## The volumes per atom of crystals of space group P4/m

For this exercise, the volumes per atom of 11 crystals of space group P4/m were calculated with PBE, using CP2K 2026.2, and collected in the table below. Only the mean atomic mass was independent of the calculations, being fixed by the formula of each crystal.

<table>
<tr><th>crystal</th><th>volume per atom (Å³)</th><th>mean atomic mass (u)</th></tr>
<tr><td>Y4AlPd4Bi</td><td>22.5</td><td>101.7</td></tr>
<tr><td>Li2TaAsO6</td><td>10.5</td><td>36.6</td></tr>
<tr><td>HfTiPb2O6</td><td>13.4</td><td>73.7</td></tr>
<tr><td>ZrNbPb2O6</td><td>14.2</td><td>69.5</td></tr>
<tr><td>Hf4AlNi4Sn</td><td>16.6</td><td>109.4</td></tr>
<tr><td>Cs2SnPbI6</td><td>50.3</td><td>135.3</td></tr>
<tr><td>Y4InPd4Bi</td><td>22.9</td><td>110.5</td></tr>
<tr><td>Y4GaPd4Bi</td><td>22.4</td><td>106.0</td></tr>
<tr><td>NbSbTe8</td><td>33.7</td><td>123.5</td></tr>
<tr><td>Al5CoRh4</td><td>13.2</td><td>60.5</td></tr>
<tr><td>Y4Pd4SiBi</td><td>22.1</td><td>101.8</td></tr>
</table>

The volume per atom was largest for Cs2SnPbI6 and smallest for Li2TaAsO6, with values of 50.3 Å³ and 10.5 Å³. When the crystals were compared by volume per atom and by mean atomic mass, a larger volume per atom was mostly matched by a higher mean atomic mass. For Y4AlPd4Bi compared with Hf4AlNi4Sn, the tendency was reversed. The volume per atom was 22.5 Å³ against 16.6 Å³, while the mean atomic mass was 101.7 u against 109.4 u, so Y4AlPd4Bi had the larger volume per atom and still the lower mean atomic mass. Along the series Y4AlPd4Bi 22.5 Å³, Y4GaPd4Bi 22.4 Å³, Y4InPd4Bi 22.9 Å³, where one element moved down its group, the volume per atom showed no steady trend. Calculations with PBE usually overestimate volumes slightly, which leads to densities that are slightly too low.